Table of minimum direct gaps for crystals that contain carbon

Calculations with PBE in ABINIT gave the minimum direct gaps of the 8 crystals that contain carbon listed here. Structural relaxation had been carried out earlier with a different method, PBEsol. The mean atomic mass came from the formula alone and needed no calculation.

```
crystal           minimum direct gap (eV)  mean atomic mass (u)
SnC (P6_3mc)                          0.9                    65
HfSiC2 (P6_3mc)                       1.1                    58
NbGaC2 (P6_3mc)                       0.6                    47
ZrHfC2O8 (I-4m2)                      4.7                    35
HfSi4C5 (P3m1)                        1.1                    35
Si4SnC5 (P3m1)                        2.5                    29
SiC (wurtzite)                        4.0                    20
MgCO3 (R-3c)                          5.7                    17
```

The minimum direct gap ranged from 0.6 eV for NbGaC2 to 5.7 eV for MgCO3. A higher mean atomic mass mostly went together with a smaller minimum direct gap. An exception was ZrHfC2O8: its mean atomic mass of 35 u was higher than the 29 u of Si4SnC5, yet its minimum direct gap, 4.7 eV, was larger than that of Si4SnC5, 2.5 eV.